In the table, 9 films with (11-20) faces that contain selenium appear with their minimum direct gap, electron affinity and ionisation energy. Each value was calculated with PBE in SIESTA. All crystal structures had been relaxed beforehand with PBEsol.

| crystal | crystal structure | film | minimum direct gap (eV) | electron affinity (eV) | ionisation energy (eV) |
|---|---|---|---|---|---|
| HgCdSe2(11-20) | P3m1 | 8.7 Å | 1.392 | 4.134 | 5.526 |
| Cd2Pb3Te4Se(11-20) | R-3m | 8.8 Å | 0.762 | 3.890 | 4.652 |
| Na2Li2TeSe(11-20) | R3m | 11.8 Å | 2.398 | 2.003 | 4.401 |
| InAuSe2(11-20) | R3m | 4.3 Å | 1.892 | 3.596 | 5.465 |
| Pb5Te4Se(11-20) | R-3m | 4.5 Å | 1.270 | 3.358 | 4.584 |
| Zn5TeSe2S2(11-20) | R3m | 4.0 Å | 3.241 | 2.420 | 5.661 |
| Be3HgSe2S2(11-20) | R3m | 9.1 Å | 1.670 | 3.785 | 5.224 |
| Zn2HgTe2Se(11-20) | P3m1 | 4.3 Å | 2.333 | 2.985 | 5.318 |
| ZnHgSe2(11-20) | P3m1 | 6.2 Å | 1.829 | 3.886 | 5.715 |

The table showed a tendency for the minimum direct gap to be smaller in crystals whose electron affinity was larger. One exception was ZnHgSe2(11-20). Its electron affinity of 3.886 eV was larger than the 3.358 eV of Pb5Te4Se(11-20), but its minimum direct gap of 1.829 eV was larger than the 1.270 eV of Pb5Te4Se(11-20). Taking only the 3 crystals that contain zinc, we obtained a mean minimum direct gap of 2.468 eV, compared with 1.564 eV for all others. A useful comparison was that of Cd2Pb3Te4Se(11-20) with ZnHgSe2(11-20). Their electron affinities of 3.890 eV and 3.886 eV were almost equal, while their minimum direct gaps of 0.762 eV and 1.829 eV were not. Of all entries, Zn5TeSe2S2(11-20) had the largest minimum direct gap (3.241 eV) and Cd2Pb3Te4Se(11-20) the smallest minimum direct gap (0.762 eV).